## Table: substitution energy, maximum atomic spin moment and maximum gap near the Fermi level for point defects in crystals that contain oxygen

For 9 point defects in crystals that contain oxygen I calculated the substitution energy, maximum atomic spin moment and maximum gap near the Fermi level with r2SCAN+D3(BJ)-ATM, using the unnamed code, and the following table sets out the results.

```
crystal     crystal structure                      defect  substitution energy (eV)  max. spin moment of an atom (μB)  max. gap near the Fermi level (eV)
MgSiO3                   Cmcm   B-doped, cell of 60 atoms                       5.3                               0.5                                5.24
K3NaSe2O8               P-3m1   V-doped, cell of 42 atoms                      -3.8                               0.4                                4.49
Na3VO4                  I-42m  Zr-doped, cell of 32 atoms                       2.1                               0.2                                4.21
LaVO4                  P2_1/c  Ti-doped, cell of 24 atoms                       1.4                               0.6                                2.89
KZn2BBr2O3                R32  Sb-doped, cell of 63 atoms                       3.9                               0.2                                2.56
MgSb2O6              P4_2/mnm   N-doped, cell of 36 atoms                       4.6                               0.7                                1.91
TiO2                 I4_1/amd  Bi-doped, cell of 30 atoms                       8.3                               0.1                                1.45
SrTiO3       cubic perovskite   N-doped, cell of 40 atoms                       5.6                               0.5                                1.40
KNbO3                    Amm2  Ru-doped, cell of 40 atoms                       7.0                               1.6                                1.28
```

On the whole, crystals with a larger maximum gap near the Fermi level have a lower substitution energy, though the rule is not strict. I would point to B-doped MgSiO3 and Ti-doped LaVO4 as a case that goes against this. Although B-doped MgSiO3 has the larger maximum gap near the Fermi level (5.24 eV, compared with 2.89 eV), its substitution energy (5.3 eV) is higher than that of Ti-doped LaVO4 (1.4 eV).